### Effective electron mass, mean nearest-neighbour distance and effective hole mass of single layers

Below are effective electron mass, mean nearest-neighbour distance and effective hole mass of 11 single layers. All values were calculated in VASP with r2SCAN.

```
crystal       electron mass (mₑ)  mean nearest-neighbour distance (Å)  hole mass (mₑ)
Al2TeS                      0.46                                 2.49             0.2
Al8Te4SeS3                  0.46                                 2.50             0.2
Sb2AsPS8                    0.56                                 2.16             0.3
HfPtSe3S                    0.44                                 2.51             0.3
BiSbTe3                     0.11                                 3.06             0.4
Bi2Sb2Te4SeS                0.12                                 2.92             0.5
ZrTiS6                      0.68                                 2.29             0.5
WMoSe3S                     0.41                                 2.47             0.5
CdSnBi4Te8                  0.12                                 3.02             0.6
MgSnP2S6                    0.67                                 2.18             0.8
CdMoTeO6                    1.09                                 1.86             3.6
```

Where the effective electron mass is larger, the mean nearest-neighbour distance is mostly smaller. The trend does not hold for Al8Te4SeS3 and WMoSe3S. Al8Te4SeS3 has the larger effective electron mass, 0.46 mₑ against 0.41 mₑ, but its mean nearest-neighbour distance is larger, 2.50 Å against 2.47 Å. CdMoTeO6 has the largest effective electron mass (1.09 mₑ), BiSbTe3 the smallest effective electron mass (0.11 mₑ).